## Maximum atomic spin moments results for crystals that contain arsenic

Calculations with LDA in GPAW 26.7.0 were carried out for 9 crystals that contain arsenic. The table lists the resulting maximum atomic spin moments. The crystal structures had been relaxed with PBE beforehand. No calculation was needed for the mean atomic mass, which followed from the formula.

| crystal | mean atomic mass (u) | max. spin moment of an atom (μB) |
|---|---|---|
| MgMn6Al3As3 (P-6m2) | 50.7 | 1.80 |
| Mn3Co3AsP2 (P-62m) | 53.2 | 2.66 |
| MgMn6Al2GaAs3 (P-6m2) | 54.0 | 1.83 |
| MgMn6AlGa2As3 (P-6m2) | 57.3 | 1.88 |
| CaCo2As2 (I4/mmm) | 61.6 | 0.60 |
| SrCo2AsP (P4/mmm) | 62.3 | 0.34 |
| FeAs (Pnma) | 65.4 | 0.92 |
| SrCo2As2 (I4/mmm) | 71.1 | 0.46 |
| Co2Cu2SbAs (P4mm) | 73.6 | 0.13 |

A higher mean atomic mass mostly went together with a smaller maximum atomic spin moment. Against the tendency, MgMn6AlGa2As3 shows a higher mean atomic mass than MgMn6Al3As3 (57.3 u vs. 50.7 u), while its maximum atomic spin moment is larger (1.88 μB vs. 1.80 μB). The largest maximum atomic spin moment in the table belonged to Mn3Co3AsP2, at 2.66 μB, and the smallest to Co2Cu2SbAs, at 0.13 μB.